## Minimum direct gaps for a set of crystals that contain phosphorus

The values below are calculated, not measured. They give the minimum direct gaps of 13 crystals that contain phosphorus, from TASK runs in GPAW 26.7.0. The atomic positions and cells had been relaxed with PBE before these runs. The calculations do not give the mean atomic mass. We obtain it from the formula.

```
crystal            mean atomic mass (u)  minimum direct gap (eV)
AlP (zinc blende)                  29.0                     4.79
GaAlP2 (R3m)                       39.7                     2.84
Al2GaAsP2 (P3m1)                   43.4                     2.65
Al2Ga2AsP3 (Cm)                    45.2                     2.24
GaP (zinc blende)                  50.3                     2.95
Zn3P2 (P4_2/nmc)                   51.6                     1.14
Ga4InP5 (Imm2)                     54.9                     2.45
Ga4As3P (I-42m)                    66.8                     1.63
Ga7Sb3P4 (Cm)                      69.8                     1.06
GaInAsP (Cm)                       72.6                     1.19
GaInAsP (P-4m2)                    72.6                     1.27
InP (wurtzite)                     72.9                     1.67
InP (zinc blende)                  72.9                     1.59
```

The table shows a trend. When the minimum direct gap is larger, the mean atomic mass is mostly lower. Compare InP (wurtzite) and Zn3P2: minimum direct gap 1.67 eV and 1.14 eV, mean atomic mass 72.9 u and 51.6 u. Here the crystal with the larger minimum direct gap has the higher mean atomic mass, against the trend. The minimum direct gap ranges from 1.06 eV for Ga7Sb3P4 to 4.79 eV for AlP.